Table of density of states near the Fermi level and net spin moment per atom: films that contain oxygen

Below are the density of states near the Fermi level and net spin moment per atom for 9 films that contain oxygen. All values are my own calculations, done with PBEsol in SIESTA. The geometries come from an earlier relaxation with r2SCAN.

```
crystal           crystal structure    film  DOS within 0.2 eV of the Fermi level (states/eV per atom)  net moment per atom (μB)
Sr2VO4(001)                  I4/mmm   6.3 Å                                                      0.385                      0.11
TiRuO4(010)                    Cmmm   9.9 Å                                                      0.542                      0.21
NaNiO2(100)                    C2/m   7.5 Å                                                      0.432                      0.23
La2CoCuO6(11-20)                R-3   5.5 Å                                                      0.410                      0.27
Ba2FeBiO6(110)                Fm-3m  11.7 Å                                                      0.060                      0.30
VO2(101)                   P4_2/mnm   4.8 Å                                                      0.235                      0.33
NbCrO4(100)                   I-4m2   5.8 Å                                                      0.269                      0.46
Sr2FeO3(010)                   Immm   7.6 Å                                                      0.596                      0.56
TiFeO3(10-11)                   R-3   8.3 Å                                                      0.350                      0.80
```

The net spin moment per atom and the density of states near the Fermi level do not appear to be related in any clear way here. I split the table: the 3 crystals that contain iron average 0.55 μB in net spin moment per atom, the remaining ones 0.27 μB.